Calculated band gaps of crystals of space group R-3

We calculated the band gaps of 13 crystals of space group R-3 at the LDA level with GPAW. The values are listed in the table below. Prior to these calculations, the geometries were optimised with PBEsol. The mean atomic mass requires no calculation, being determined by the composition of each crystal.

| crystal | mean atomic mass (u) | band gap (eV) |
|---|---|---|
| Li2NbOsS6 | 49 | 0.00 |
| ScAlBi2O6 | 59 | 2.59 |
| Pd3PtSe8 | 96 | 0.00 |
| Co6Ir | 78 | 0.00 |
| MgTiO3 | 24 | 3.57 |
| Al6WO12 | 28 | 3.07 |
| FeCo12Ir | 68 | 0.00 |
| Ba2TaBiO6 | 76 | 2.39 |
| Y2ScAlO6 | 35 | 4.33 |
| ZnMoO3 | 42 | 0.00 |
| Ba2SrWO6 | 64 | 2.94 |
| PdPt3Se8 | 110 | 0.00 |
| TaHO3 | 46 | 2.72 |

Crystals with a higher mean atomic mass generally have a smaller band gap, although the trend is not without exceptions. Ba2SrWO6 and ZnMoO3 provide a counterexample. The mean atomic mass of Ba2SrWO6 is higher (64 u against 42 u), but the band gap of Ba2SrWO6 is larger (2.94 eV against 0.00 eV). Another such case involves Ba2TaBiO6 and Li2NbOsS6. Here Ba2TaBiO6 has the higher mean atomic mass (76 u versus 49 u), whereas its band gap (2.39 eV) is larger than that of Li2NbOsS6 (0.00 eV). The 8 crystals that contain oxygen have a mean band gap of 2.70 eV, compared with 0.00 eV for the remainder.

Band gaps calculated with LDA are usually smaller than measured values.